Below are the maximum zone-centre phonon frequency without LO shift, elastic constant C13 and elastic constant C33 for 9 crystals that contain arsenic, calculated with MACE-MPA-0 as implemented in MACE.

| crystal | structure | max. phonon at Γ, no LO shift (cm⁻¹) | C13 (GPa) | C33 (GPa) |
|---|---|---|---|---|
| Ce2AsP | R-3m | 232.35 | 44.03 | 106.3 |
| Zn2AsBr | R-3m | 152.12 | 32.02 | 79.3 |
| Na2Mn2BiAs | P4mm | 191.32 | 19.83 | 36.4 |
| La2As | I4/mmm | 143.07 | 37.64 | 92.2 |
| Cd2AsBr | P3m1 | 137.59 | 30.77 | 79.1 |
| GaIn4As2P3 | R3m | 328.78 | 36.17 | 112.0 |
| Ta3Nb3As4C2 | P-3m1 | 538.94 | 166.61 | 267.8 |
| Li3Ag3AsP | P3m1 | 364.31 | 26.04 | 92.6 |
| TaAs2 | I4/mmm | 199.91 | 87.01 | 171.9 |

There is a general tendency for the elastic constant C33 to be higher where the maximum zone-centre phonon frequency without LO shift is higher, with some exceptions. The trend breaks for Li3Ag3AsP relative to TaAs2, where a higher maximum zone-centre phonon frequency without LO shift (364.31 cm⁻¹ rather than 199.91 cm⁻¹) comes with an elastic constant C33 that is lower, namely 92.6 GPa rather than 171.9 GPa. The maximum zone-centre phonon frequency without LO shift is highest for Ta3Nb3As4C2, at 538.94 cm⁻¹, and lowest for Cd2AsBr, at 137.59 cm⁻¹.